## Maximum atomic spin moment, degree of spin polarisation near the Fermi level and density of states near the Fermi level in a set of crystals that contain nitrogen

I calculated the maximum atomic spin moment, degree of spin polarisation near the Fermi level and density of states near the Fermi level of 7 crystals that contain nitrogen with LAK in VASP and list the results in the table below. The structures used here had been relaxed beforehand with PBE, a different method. The mean atomic mass is taken from the formula of each crystal and does not come from the computations.

| crystal | structure | max. spin moment of an atom (μB) | degree of spin polarisation (%) | mean atomic mass (u) | DOS within 0.2 eV of the Fermi level (states/eV per atom) |
|---|---|---|---|---|---|
| Mn6PtIrN2 | P4/mmm | 3.63 | 3.9 | 74.49 | 0.7 |
| Nb2VN3 | Immm | 1.89 | 20.8 | 46.46 | 0.4 |
| ZrVN2 | P4/mmm | 1.92 | 47.7 | 42.55 | 0.3 |
| HfTiCrN3 | P3m1 | 2.50 | 8.6 | 53.40 | 0.3 |
| VAl3N | Pm-3m | 1.14 | 97.8 | 29.18 | 0.7 |
| TaCrN2 | P4/mmm | 2.98 | 20.7 | 65.24 | 0.4 |
| FeMo3N4 | P2/m | 3.42 | 8.7 | 49.97 | 0.5 |

In terms of degree of spin polarisation near the Fermi level, VAl3N (97.8 %) and Mn6PtIrN2 (3.9 %) mark the two ends of the set. A higher degree of spin polarisation near the Fermi level mostly goes along with a lower mean atomic mass in this set. An exception is found for TaCrN2 and HfTiCrN3: the degree of spin polarisation near the Fermi level of TaCrN2 is higher (20.7 % against 8.6 %), yet its mean atomic mass is higher (65.24 u against 53.40 u). Averaged over the 3 crystals that contain vanadium, the degree of spin polarisation near the Fermi level is 55.4 %. The remaining crystals average 10.5 %.